# Films with (11-20) faces: surface energy and mean nearest-neighbour distance

The following table collects calculated surface energy and mean nearest-neighbour distance for 14 films with (11-20) faces. We obtain them with PET-MAD-S 1.6 in UPET.

```
crystal	crystal structure	film	surface energy (J/m²)	mean nearest-neighbour distance (Å)
SrLa(11-20)	WC type	9.6 Å	0.568	3.50
AlInBi2(11-20)	R-3m	8.5 Å	0.354	2.89
InAuSn(11-20)	R-3m	7.0 Å	0.608	2.82
InAg3(11-20)	P-6m2	6.1 Å	0.737	2.81
CaAlAs(11-20)	P3m1	5.9 Å	0.786	2.65
CdPbSeS(11-20)	P3m1	8.1 Å	0.325	2.62
GaInP2(11-20)	R3m	4.0 Å	0.605	2.35
ZnS(11-20)	wurtzite	7.7 Å	0.493	2.27
Al4P2S3(11-20)	P-6m2	11.3 Å	0.659	2.27
ScInN2(11-20)	R-3m	6.6 Å	2.233	2.11
NbMoN2(11-20)	P-6m2	7.3 Å	1.876	2.09
WMoN2(11-20)	P-6m2	4.3 Å	2.342	2.06
ScAlN2(11-20)	P-6m2	3.5 Å	1.507	1.94
GaAlN2(11-20)	R3m	9.4 Å	2.237	1.86
```

In most cases, a crystal with a larger mean nearest-neighbour distance shows a lower surface energy. Compare InAg3(11-20) with ZnS(11-20): the mean nearest-neighbour distance is 2.81 Å for InAg3(11-20) and 2.27 Å for ZnS(11-20), while the surface energy is 0.737 J/m² and 0.493 J/m². So the crystal with the larger mean nearest-neighbour distance here has the higher surface energy. Of all entries, SrLa(11-20) has the largest mean nearest-neighbour distance, at 3.50 Å, and GaAlN2(11-20) the smallest mean nearest-neighbour distance, at 1.86 Å.